Take 9 crystals of space group R-3m that contain fluorine. Their band gap and maximum atomic spin moment, as listed below, were obtained from PBEsol calculations in the unnamed code.

```
crystal,band gap (eV),max. spin moment of an atom (μB)
BaReF6,1.59,1.69
BaCoF6,0.00,0.74
SrMnF6,2.24,2.48
RePbF6,1.24,1.68
SrReF6,1.62,1.69
BaMnF6,2.30,2.48
CaReF6,1.56,1.68
SrCoF6,0.00,0.73
CaCoF6,0.00,0.73
```

Look at the 3 crystals that contain cobalt. On average their band gap is 0.00 eV. For the rest it is 1.76 eV. Now compare the band gap with the maximum atomic spin moment. Crystals whose band gap is larger mostly have a larger maximum atomic spin moment too. This is a tendency, not a strict rule.